Listed below are 10 crystals that contain phosphorus. Their shear modulus, density, volume per atom and formation energy were calculated in UPET 0.3.1 with PET-OMAD-S+D3(BJ).

```
crystal	structure	shear modulus (GPa)	density (g/cm³)	volume per atom (Å³)	formation energy (eV/atom)
In6Sb2AsP3	P31m	22.71	5.477	27.8	-0.06
NaCdP	P6_3mc	18.48	3.903	23.6	-0.20
Ga4In4AsP7	Pm	35.52	4.792	22.3	-0.24
Mg6P3BrCl2	R32	17.84	2.436	22.1	-0.90
Ga5SbAs2P2	Cm	37.71	5.174	21.9	-0.25
Al3Ga2InAs3P3	Cm	36.37	4.166	21.7	-0.33
AlGaInP3	P3m1	36.52	3.948	21.3	-0.33
GaAlP2	P-4m2	43.58	3.333	19.8	-0.44
Al2B2AsP3	Amm2	56.74	3.194	15.8	-0.17
AlGaB2P4	P-42m	65.83	3.312	15.2	-0.23
```

- Mostly, a crystal with a larger volume per atom has a lower shear modulus.
- Against the trend, In6Sb2AsP3 has a larger volume per atom than Mg6P3BrCl2, 27.8 Å³ against 22.1 Å³, while its shear modulus of 22.71 GPa is higher than the 17.84 GPa of Mg6P3BrCl2.
- Shear modulus is highest for AlGaB2P4 (65.83 GPa) and lowest for Mg6P3BrCl2 (17.84 GPa).
- Despite close volume per atom values of 22.1 Å³ and 21.9 Å³, Mg6P3BrCl2 and Ga5SbAs2P2 differ clearly in shear modulus: 17.84 GPa and 37.71 GPa.